Table of mean nearest-neighbour distance and density for crystals of space group I4/mmm

For 10 crystals of space group I4/mmm, the mean nearest-neighbour distance and density were calculated with PBE using VASP 6.6.1, and the results are collected below. Unlike the calculated columns, the mean atomic mass comes from the formula.

| crystal | mean atomic mass (u) | mean nearest-neighbour distance (Å) | density (g/cm³) |
|---|---|---|---|
| Ti5C2N3 | 31 | 2.131 | 5.2 |
| Hf5CN4 | 96 | 2.271 | 13.5 |
| ZnBe3Se2S2 | 39 | 2.357 | 4.4 |
| LaCo2P2 | 64 | 2.400 | 6.6 |
| Fe2CoNi | 57 | 2.497 | 8.4 |
| LaOs2Si2 | 115 | 2.586 | 10.6 |
| SrPd2Ge2 | 89 | 2.719 | 7.2 |
| YPt2Sn2 | 143 | 2.814 | 10.4 |
| CaMn2Pb2 | 113 | 2.914 | 7.4 |
| LiAu2Sb2 | 129 | 2.950 | 8.3 |

Of all entries, Hf5CN4 has the highest density, at 13.5 g/cm³, and ZnBe3Se2S2 the lowest density, at 4.4 g/cm³. A higher density mostly goes with a higher mean atomic mass, though not in every case. Compared with LiAu2Sb2, Hf5CN4 has a higher density (13.5 g/cm³ versus 8.3 g/cm³) and yet a lower mean atomic mass (96 u versus 129 u). The atoms in LiAu2Sb2 take up more room than those in Hf5CN4, at 25.69 Å³ per atom against 11.84 Å³. That is why LiAu2Sb2 is the less dense crystal despite its heavier atoms. Fe2CoNi and LiAu2Sb2 nearly match in density (8.4 g/cm³, 8.3 g/cm³) but not in mean atomic mass (57 u, 129 u).